Values of volume per atom, minimum direct gap and density across crystals that contain molybdenum

What follows are 7 crystals that contain molybdenum with their volume per atom, minimum direct gap and density. Every value comes from our own r2SCAN calculations in VASP.

```
crystal               volume per atom (Å³)  minimum direct gap (eV)  density (g/cm³)
Li2MoO4 (spinel)                    10.574                     4.36            3.900
Li3InMo2As2O14 (P-1)                11.962                     3.32            4.426
Na4WMoO8 (F-43m)                    13.322                     4.96            4.449
BaMoO4 (I4_1/a)                     16.747                     4.46            4.913
W3MoO12 (Pmmm)                      13.764                     0.69            6.330
HfMoN2O2 (C2/m)                     13.809                     1.26            6.703
MoN2 (P6_3/mmc)                      9.468                     1.32            7.247
```

The volume per atom ranges from 9.468 Å³ for MoN2 up to 16.747 Å³ for BaMoO4. Do not look for a trend between the volume per atom and the density here, because the table does not show one. For reference, the density follows from two numbers: the mean atomic mass and the volume per atom. Divide the first, in u, by the second, in Å³, and multiply by 1.6605 to get g/cm³.